Calculated change in volume per atom and distance to the site's neighbours for point defects in crystals that contain aluminium

For this part of the report, 10 point defects in crystals that contain aluminium were calculated with SevenNet-0+D3(BJ) in SevenNet 0.13.0, and their change in volume per atom and distance to the site's neighbours are given in the table.

```
crystal    crystal structure                                            defect  change in volume (%)  mean distance to neighbours (Å)
Al2Ga3N5               I-4m2                                            25% Zn                 1.846                           2.0179
AlGa3P2N2               P3m1                         C-doped, cell of 32 atoms                -0.615                           2.0350
Al2InN3                 P3m1                                          11.1% Sn                -0.042                           2.0566
Sc2AlInO6                 R3                        Sn-doped, cell of 40 atoms                -0.091                           2.1358
LiAlO2                  R-3m  14.3% Cd, +1% biaxial strain in the (0001) plane                 1.630                           2.1692
Sc4AlN5                 R-3m                        Hg-doped, cell of 40 atoms                 3.071                           2.3077
AlGa2AsP2               P3m1                        Si-doped, cell of 24 atoms                -1.120                           2.3391
AlAs             zinc blende                        Mg-doped, cell of 32 atoms                 1.128                           2.5627
GaAl3As4               P-4m2                        Sn-doped, cell of 32 atoms                 1.262                           2.6154
AlIn5As6                  Cm                        Se-doped, cell of 36 atoms                 0.172                           2.6419
```

At the top end, the change in volume per atom of Hg-doped Sc4AlN5 was 3.071 %. At the bottom end was Si-doped AlGa2AsP2, with a change in volume per atom of -1.120 %. I looked for a link between change in volume per atom and distance to the site's neighbours but found none that was clear in these data.